**Mean nearest-neighbour distance and formation energy of selected crystals of space group P4/mmm**

The table lists the mean nearest-neighbour distance and formation energy of 12 crystals of space group P4/mmm, calculated with PBEsol in VASP 6.6.1.

```
crystal     mean nearest-neighbour distance (Å)  formation energy (eV/atom)
Ca2TiNiO6                                2.0089                     −2.4323
Sr2VBiO6                                 2.1186                     −2.2372
La2GePbO6                                2.1552                     −1.9702
Na2CaZnF6                                2.1859                     −2.8372
TaNbN2                                   2.1882                     −1.1482
ZrMoCN                                   2.2050                     −0.8427
Na5NiSN2                                 2.2091                     −0.2399
BaIn2SnO6                                2.2258                     −1.3650
Al6CoPtIr4                               2.5665                     −0.8892
HfNbNi2                                  2.6616                     −0.2292
Ti3Zn2W                                  2.6970                     −0.1708
GaIrRe6                                  2.7174                      0.1084
```

There is a general tendency for the formation energy to increase with the mean nearest-neighbour distance. The tendency does not hold for Na2CaZnF6 and Sr2VBiO6. Although Na2CaZnF6 has the larger mean nearest-neighbour distance of the two (2.1859 Å, 2.1186 Å), its formation energy of −2.8372 eV/atom is lower than the −2.2372 eV/atom of Sr2VBiO6.

With almost equal mean nearest-neighbour distances, 2.1859 Å for Na2CaZnF6 and 2.1882 Å for TaNbN2, the two still differ clearly in formation energy (−2.8372 eV/atom, −1.1482 eV/atom). GaIrRe6 has the largest mean nearest-neighbour distance in the table (2.7174 Å) and Ca2TiNiO6 the smallest (2.0089 Å).

Bear in mind that some of these crystals exist only on paper, and calculations like these cannot tell whether all of them can be made.